**Calculated surface energy and mean nearest-neighbour distance of films with (101) faces**

The table lists the surface energy and mean nearest-neighbour distance of 8 films with (101) faces, calculated with PBEsol in GPAW 26.7.0.

| crystal | crystal structure | film | surface energy (J/m²) | mean nearest-neighbour distance (Å) |
|---|---|---|---|---|
| In(101) | I4/mmm | 8.1 Å | 0.417 | 3.254 |
| Ca4SiGe(101) | P4/mmm | 12.3 Å | 0.536 | 3.072 |
| Hf2Ge(101) | I4/mcm | 10.3 Å | 2.193 | 2.742 |
| Ce2BiO2(101) | I4/mmm | 7.6 Å | 0.980 | 2.425 |
| CoPtSi4(101) | P4/mmm | 12.8 Å | 1.254 | 2.330 |
| LaCo2P2(101) | I4/mmm | 7.1 Å | 1.488 | 2.313 |
| Fe2B(101) | I4/mcm | 8.0 Å | 3.119 | 2.071 |
| SiO2(101) | rutile | 6.8 Å | 2.112 | 1.665 |

In(101) has the largest mean nearest-neighbour distance in the set, 3.254 Å, while SiO2(101) has the smallest mean nearest-neighbour distance, 1.665 Å. A larger mean nearest-neighbour distance mostly goes with a lower surface energy in this table. Compared with CoPtSi4(101), Hf2Ge(101) goes against the tendency. Its mean nearest-neighbour distance is larger (2.742 Å against 2.330 Å), but its surface energy is higher (2.193 J/m² against 1.254 J/m²).